We calculate the minimum direct gaps of 7 crystals that contain phosphorus with RPBE, running GPAW, and collect the results in this table. All structures use geometries that LDA relaxed beforehand. The mean atomic mass column needs only the formula of each crystal, not a calculation.

```
crystal            minimum direct gap (eV)  mean atomic mass (u)
AlGa6InAs6P2 (Cm)                      0.9                 66.98
Os2P2NCl (Pc)                          0.5                 81.98
K3P (P6_3/mmc)                         0.7                 37.07
In7BAs2P6 (Pm)                         0.3                 71.89
Al2In2As3P (Pm)                        1.1                 67.42
CeFe4P12 (Im-3)                        0.5                 43.25
AlIn7As2P6 (Pm)                        0.9                 72.90
```

In7BAs2P6 shows the smallest minimum direct gap (0.3 eV), while Al2In2As3P shows the largest (1.1 eV). The minimum direct gap varies without any clear dependence on the mean atomic mass. For the 3 crystals that contain aluminium, the minimum direct gap averages 1.0 eV, compared with 0.5 eV for the rest.